Computed density of states near the Fermi level and distance to the site's neighbours for point defects in crystals that contain tin

We calculate density of states near the Fermi level and distance to the site's neighbours for 13 point defects in crystals that contain tin with PBEsol, running VASP, and list the results below.

```
crystal	crystal structure	defect	DOS within 0.4 eV of the Fermi level (states/eV per atom)	mean distance to neighbours (Å)
CoCuSn2	P-3m1	16.7% Zn	0.592	2.6811
Si2GeSn	R3m	25% Sb, −2.4% biaxial strain in the (0001) plane	0.189	2.7917
CuAg2Sn	Pmmn	25% In	0.281	2.8745
Cu5AgSn2	Pmm2	25% Cd	0.284	2.7865
In2Ag9Sn	P-3m1	16.7% Hg	0.291	2.9374
Ni3Cu3Sn2	P-6m2	11.1% Ag	0.525	2.7011
GeSn	P-3m1	25% P	0.204	2.5321
Si3Ge3SnC	Pm	8.33% As	0.188	2.4856
Sn4As3	R-3m	8.33% P	0.351	2.7867
CdSnP2	R3m	7.14% Te	0.181	2.7940
Si5Ge2Sn3	Cm	20% Sb	0.304	2.6713
Ag3Sn	Pmmn	16.7% Zn	0.262	2.9391
ZrSnSe2S2	–	16.7% Al, sheet	0.231	2.5244
```

CoCuSn2 with 16.7% Zn has the highest density of states near the Fermi level in the table, at 0.592 states/eV per atom, and CdSnP2 with 7.14% Te the lowest, at 0.181 states/eV per atom. For this set, knowing the distance to the site's neighbours tells us little about the density of states near the Fermi level.

We split the table: 4 crystals contain copper and average 0.420 states/eV per atom for the density of states near the Fermi level, the remaining ones 0.245 states/eV per atom. Sn4As3 with 8.33% P matches CdSnP2 with 7.14% Te closely in distance to the site's neighbours (2.7867 Å against 2.7940 Å) but not in density of states near the Fermi level, where it has 0.351 states/eV per atom against 0.181 states/eV per atom.